Results of a calculation of formation energy and mean nearest-neighbour distance for crystals that contain copper

Collected here are the formation energy and mean nearest-neighbour distance of 14 crystals that contain copper. None of the values is taken from experiment, since each was obtained in a PBEsol calculation with VASP 6.6.1.

```json
[
  {"crystal": "TaCu3", "structure": "Cu3Au type", "formation energy (eV/atom)": 0.3671, "mean nearest-neighbour distance (Å)": 2.66},
  {"crystal": "CoCu5", "structure": "P2/m", "formation energy (eV/atom)": 0.0805, "mean nearest-neighbour distance (Å)": 2.47},
  {"crystal": "Al3Cu2Ag", "structure": "P4/mmm", "formation energy (eV/atom)": -0.1195, "mean nearest-neighbour distance (Å)": 2.62},
  {"crystal": "ZnCu2SiS4", "structure": "Pmn2_1", "formation energy (eV/atom)": -0.5937, "mean nearest-neighbour distance (Å)": 2.19},
  {"crystal": "YVCu2Si4", "structure": "P4mm", "formation energy (eV/atom)": -0.4010, "mean nearest-neighbour distance (Å)": 2.49},
  {"crystal": "Cu3Ag2Au", "structure": "Fmm2", "formation energy (eV/atom)": 0.2603, "mean nearest-neighbour distance (Å)": 2.47},
  {"crystal": "CoCuBC", "structure": "Amm2", "formation energy (eV/atom)": 0.3183, "mean nearest-neighbour distance (Å)": 1.83},
  {"crystal": "InCu3O2", "structure": "Cmce", "formation energy (eV/atom)": -0.4436, "mean nearest-neighbour distance (Å)": 1.93},
  {"crystal": "Ga4Cu", "structure": "Im-3m", "formation energy (eV/atom)": 0.0625, "mean nearest-neighbour distance (Å)": 2.43},
  {"crystal": "CoCuSn", "structure": "P6_3/mmc", "formation energy (eV/atom)": 0.1147, "mean nearest-neighbour distance (Å)": 2.52},
  {"crystal": "SrHfCu8Ge2", "structure": "Cmmm", "formation energy (eV/atom)": -0.1268, "mean nearest-neighbour distance (Å)": 2.54},
  {"crystal": "Cu3As", "structure": "P6_3/mmc", "formation energy (eV/atom)": 0.1028, "mean nearest-neighbour distance (Å)": 2.39},
  {"crystal": "SrGaCu2", "structure": "R-3m", "formation energy (eV/atom)": -0.2468, "mean nearest-neighbour distance (Å)": 2.59},
  {"crystal": "LaCuAs2", "structure": "P4/nmm", "formation energy (eV/atom)": -0.8948, "mean nearest-neighbour distance (Å)": 2.70}
]
```

Comparing the mean nearest-neighbour distance with the formation energy, we find no consistent pattern in these data. The comparison of YVCu2Si4 with CoCuSn shows that a similar mean nearest-neighbour distance (2.49 Å and 2.52 Å) can go along with a distinctly different formation energy (−0.4010 eV/atom and 0.1147 eV/atom).